Elastic constant C33, volume per atom and elastic constant C11 of crystals that contain aluminium

The table below lists 12 crystals that contain aluminium. For each crystal it gives the elastic constant C33, volume per atom and elastic constant C11. All values were calculated with PET-OMat-S in UPET.

| crystal | structure | C33 (GPa) | volume per atom (Å³) | C11 (GPa) |
|---|---|---|---|---|
| SrCaAl7Ge | P4mm | 104.1 | 21.62 | 75.6 |
| TaAl2Co | P4/mmm | 248.8 | 14.48 | 227.4 |
| Al5CoAg2 | P-3m1 | 142.6 | 15.63 | 129.1 |
| TiAl2Co3 | P-3m1 | 324.0 | 12.08 | 303.5 |
| Al2Ni5Pd | I4/mmm | 237.3 | 11.91 | 311.0 |
| GaAlN2 | R-3m | 520.9 | 9.07 | 480.0 |
| Al4CoNiRh2 | P4/mmm | 229.2 | 12.78 | 196.8 |
| Mn4AlInC2 | P-6m2 | 263.1 | 11.84 | 274.3 |
| AlGaBP3 | P3m1 | 228.2 | 17.73 | 164.9 |
| AlGa2AsP2 | I-4m2 | 112.2 | 21.79 | 139.4 |
| NbAl10W | P312 | 232.6 | 15.83 | 211.9 |
| Sc4AlIn2N7 | R3m | 377.7 | 11.52 | 361.6 |

Which crystal has the largest volume per atom? The answer is AlGa2AsP2, with 21.79 Å³. The smallest volume per atom is found for GaAlN2, with 9.07 Å³. The elastic constant C33 and the volume per atom tend to move in opposite directions. Where the elastic constant C33 is higher, the volume per atom is usually smaller. A few crystals may not follow this. Take TaAl2Co and Al2Ni5Pd as a counterexample. Their elastic constant C33 values are 248.8 GPa and 237.3 GPa. Their volume per atom values are 14.48 Å³ and 11.91 Å³. So TaAl2Co has the higher elastic constant C33, but its volume per atom is larger.

Calculations like these cannot tell us whether every one of these crystals can be made. Some of them exist only on paper.